Longitudinal speed of sound, elastic constant C12 and linear thermal expansion coefficient at 300 K across a set of elemental crystals

In UPET 0.3.1, with PET-OMAD-S, the longitudinal speed of sound, elastic constant C12 and linear thermal expansion coefficient at 300 K were calculated for 6 elemental crystals, and the table reports the results.

| crystal | structure | longitudinal speed of sound (km/s) | C12 (GPa) | linear thermal expansion at 300 K (×10⁻⁶/K) |
|---|---|---|---|---|
| Cr | bcc | 6.903 | 155 | 8.58 |
| Ru | hcp | 6.790 | 177 | 5.77 |
| Tc | hcp | 5.969 | 231 | 8.31 |
| Sr | hcp | 2.675 | 11 | 23.18 |
| Bi | R-3m | 2.300 | 24 | 10.79 |
| Pb | fcc | 2.083 | 36 | 31.66 |

Taken over the whole table, a smaller linear thermal expansion coefficient at 300 K is mostly found together with a higher longitudinal speed of sound. The tendency does not hold for Cr and Ru. Of the two, Cr has the higher longitudinal speed of sound (6.903 km/s against 6.790 km/s), while its linear thermal expansion coefficient at 300 K is larger: 8.58 ×10⁻⁶/K against 5.77 ×10⁻⁶/K. The largest linear thermal expansion coefficient at 300 K in the table belongs to Pb (31.66 ×10⁻⁶/K), the smallest to Ru (5.77 ×10⁻⁶/K).